**Point defects in crystals that contain carbon: defect formation energy, outward shift of the neighbours and maximum shift of a host atom**

All values below are calculated results, not measurements: defect formation energy, outward shift of the neighbours and maximum shift of a host atom of 17 point defects in crystals that contain carbon, obtained with PET-OMat-S using UPET.

<table>
<tr><th>crystal</th><th>crystal structure</th><th>defect</th><th>defect formation energy (eV)</th><th>mean outward shift of neighbours (Å)</th><th>max. shift of a host atom (Å)</th></tr>
<tr><td>CaMgC4</td><td>Cm</td><td>C vacancy (site 4 of 4), cell of 23 atoms</td><td>2.831</td><td>-0.8</td><td>0.781</td></tr>
<tr><td>Si4GeC3</td><td>P-43m</td><td>C-on-Ge antisite, cell of 32 atoms</td><td>-2.798</td><td>-0.3</td><td>0.281</td></tr>
<tr><td>Si3GeC2</td><td>Cmc2_1</td><td>Ge vacancy, cell of 23 atoms</td><td>1.140</td><td>-0.2</td><td>0.378</td></tr>
<tr><td>Si2GeC</td><td>P3m1</td><td>Si-on-Ge antisite (site 1 of 2), cell of 32 atoms</td><td>-0.322</td><td>0.0</td><td>0.063</td></tr>
<tr><td>ZrHfCN</td><td>R3m</td><td>C-on-N antisite, cell of 28 atoms</td><td>1.697</td><td>0.0</td><td>0.014</td></tr>
<tr><td>HfWCN</td><td>P3m1</td><td>C vacancy, cell of 35 atoms</td><td>2.689</td><td>0.0</td><td>0.030</td></tr>
<tr><td>B2SeC</td><td>R3m</td><td>B-on-C antisite, cell of 28 atoms</td><td>1.515</td><td>0.0</td><td>0.097</td></tr>
<tr><td>Hf4Al2CN</td><td>P-3m1</td><td>N vacancy, cell of 31 atoms</td><td>4.153</td><td>0.0</td><td>0.037</td></tr>
<tr><td>TiTa2C3</td><td>I4/mmm</td><td>Ta vacancy, cell of 29 atoms</td><td>4.856</td><td>0.0</td><td>0.094</td></tr>
<tr><td>Si8GeC3</td><td>Cm</td><td>Si vacancy (site 4 of 8), cell of 35 atoms</td><td>0.108</td><td>0.0</td><td>1.922</td></tr>
<tr><td>Hf2TiCN2</td><td>P-3m1</td><td>C vacancy, cell of 23 atoms</td><td>1.887</td><td>0.1</td><td>0.054</td></tr>
<tr><td>TiTaCN</td><td>R3m</td><td>Ti vacancy, cell of 27 atoms</td><td>3.927</td><td>0.1</td><td>0.142</td></tr>
<tr><td>SiC</td><td>P6_3mc</td><td>C vacancy (site 1 of 3), cell of 47 atoms</td><td>3.047</td><td>0.1</td><td>0.075</td></tr>
<tr><td>Hf2Ta3C5</td><td>C2/m</td><td>Ta vacancy (site 2 of 2), cell of 29 atoms</td><td>5.027</td><td>0.1</td><td>0.133</td></tr>
<tr><td>ZrWC</td><td>P3m1</td><td>W vacancy, cell of 26 atoms</td><td>3.450</td><td>0.1</td><td>0.129</td></tr>
<tr><td>Hf2SnC</td><td>P6_3/mmc</td><td>Hf vacancy, cell of 31 atoms</td><td>4.073</td><td>0.1</td><td>0.108</td></tr>
<tr><td>NbSiC2</td><td>P3m1</td><td>Si vacancy (site 2 of 2), cell of 31 atoms</td><td>5.402</td><td>0.3</td><td>0.322</td></tr>
</table>

The largest maximum shift of a host atom in the table belongs to the Si vacancy in Si8GeC3 (1.922 Å), the smallest to the C-on-N antisite in ZrHfCN (0.014 Å). There is no discernible trend of outward shift of the neighbours with maximum shift of a host atom among these entries. For the 4 entries that contain germanium, the average maximum shift of a host atom comes to 0.661 Å, and for the remainder to 0.155 Å.

All defects are neutral. Energies refer to atoms exchanged with the pure elements.